This entry lists 6 crystals of space group F-43m together with their band gaps, which I obtained from LDA calculations in PySCF 2.15.1. The geometries come from an earlier relaxation with PBEsol. The mean atomic mass is not a result of the calculations. It follows directly from the formula. I cannot tell from these calculations whether every one of these crystals can be made. Some are known only on paper.

| crystal | mean atomic mass (u) | band gap (eV) |
|---|---|---|
| HfSi5N8 | 30.8 | 3.2 |
| ZnCr4CuSe8 | 69.2 | 0.0 |
| TiAlAgIr | 93.7 | 0.0 |
| MgZnAl4O8 | 23.3 | 4.4 |
| Si5GeN8 | 23.2 | 3.4 |
| TiAlCuIr | 82.7 | 0.0 |

Crystals with a larger band gap mostly have a lower mean atomic mass, though not without exceptions. Compare MgZnAl4O8 with Si5GeN8: the first has the larger band gap (4.4 eV against 3.4 eV) and still the higher mean atomic mass (23.3 u against 23.2 u).